# On the density and volume per atom of crystals of three elements

In the table that follows, 14 crystals of three elements are listed together with their density and volume per atom, as calculated with HSE06 in the unnamed plane-wave code.

```
crystal,structure,density (g/cm³),volume per atom (Å³)
Ag2SO3,P2_1/c,5.335,15.34
MgSn2Bi2,R-3m,7.553,29.89
V3WSi2,Fmm2,8.163,13.32
NiAuSn2,P-3m1,10.537,19.43
La3MgO,Pm-3m,5.630,26.96
TaNb2In,P2/c,10.276,19.45
Al2NiPt5,I4/mmm,15.866,14.23
Ca2Ge3O8,C2/m,4.683,11.62
Al4CoNi3,P4/mmm,6.011,11.84
Cu2GeSe3,Cm,5.486,22.03
Zn6Se5S,C2/m,6.118,18.53
MgCdSe2,Cm,4.427,27.63
Sn4Se5S3,Cm,5.182,25.79
ZrTiO2,P321,6.186,11.48
```

The volume per atom and the density do not appear to be related in any clear way for the crystals listed here. The density follows directly from two quantities, the mean atomic mass and the volume per atom. Their quotient, formed with the mass in u and the volume in Å³, is converted to g/cm³ by the factor 1.6605. The 3 crystals that contain nickel have a mean density of 10.805 g/cm³, while the mean for the remaining crystals is 6.276 g/cm³.